**The density of states near the Fermi level and change in volume per atom of point defects in crystals that contain molybdenum as calculated**

For 16 point defects in crystals that contain molybdenum, the following table gives the density of states near the Fermi level and change in volume per atom. These values come from calculations with PBEsol, carried out in GPAW.

| crystal | crystal structure | defect | DOS within 0.4 eV of the Fermi level (states/eV per atom) | change in volume (%) |
|---|---|---|---|---|
| NbMo2 | CdI2 type | Ta-doped, cell of 27 atoms | 0.895 | 0.058 |
| NbMo | CsCl type | 6.25% Hf | 0.722 | 0.483 |
| NbAlMo2 | Ama2 | 25% Ti | 0.721 | −0.733 |
| Mo2C | Pbcn | Si-doped, cell of 24 atoms | 0.601 | 4.150 |
| MoN | Amm2 | 25% W, −3% biaxial strain in the (10-10) plane | 0.510 | 0.332 |
| ZrMoCS | P-6m2 | 25% P | 0.474 | −0.401 |
| MoP | P6_3/mmc | 25% S | 0.442 | −0.030 |
| NbMoGe4 | Pmc2_1 | 12.5% Sn | 0.395 | 3.343 |
| TiTaMo2Si8 | C222 | 12.5% Ga | 0.391 | 1.367 |
| TaNb2MoAs8 | Cm | 12.5% Al | 0.379 | 0.245 |
| TiAl6Mo | P4/mmm | W-doped, −1.2% biaxial strain in the (001) plane, cell of 32 atoms | 0.349 | −0.495 |
| TaMoN2 | P-3m1 | 25% C | 0.314 | 1.520 |
| W3MoSi4Ge4 | I4mm | 25% In | 0.269 | 5.005 |
| WMoC2 | Pmm2 | 12.5% B | 0.268 | 1.075 |
| MoC | WC type | 5.56% Fe | 0.241 | −1.156 |
| WMoSi2Ge2 | P4mm | V-doped, cell of 24 atoms | 0.233 | −0.586 |

The density of states near the Fermi level ranges from 0.233 states/eV per atom for V-doped WMoSi2Ge2 up to 0.895 states/eV per atom for Ta-doped NbMo2, so these two crystals mark the lowest and the highest density of states near the Fermi level in the table. No clear trend emerges when the density of states near the Fermi level is set against the change in volume per atom for the crystals listed here.